### Computed band gap, lattice parameter c and mean nearest-neighbour distance for a set of crystals of space group Cm that contain oxygen

Here we compare 8 crystals of space group Cm that contain oxygen in terms of their band gap, lattice parameter c and mean nearest-neighbour distance. The values were computed with SCAN, using VASP.

```
crystal    band gap (eV)  c (Å)  mean nearest-neighbour distance (Å)
ZnCdSn2O6            1.4  6.737                               2.0192
ScIn3O6              2.4  6.854                               2.0716
AlInO3               2.6  5.895                               1.8884
ScAlIn2O6            2.8  6.744                               1.9777
ScAl2InO6            2.9  6.422                               1.8926
KPTeH2O3             3.4  6.399                               1.5546
SiGeN2O              4.2  4.770                               1.6984
ScAl3O6              4.9  6.329                               1.8590
```

There is a general tendency for the lattice parameter c to be larger where the mean nearest-neighbour distance is larger. A counterexample is provided by AlInO3 and KPTeH2O3. With a mean nearest-neighbour distance of 1.8884 Å, AlInO3 lies above KPTeH2O3 at 1.5546 Å, but its lattice parameter c, at 5.895 Å, is smaller than the 6.399 Å found for KPTeH2O3.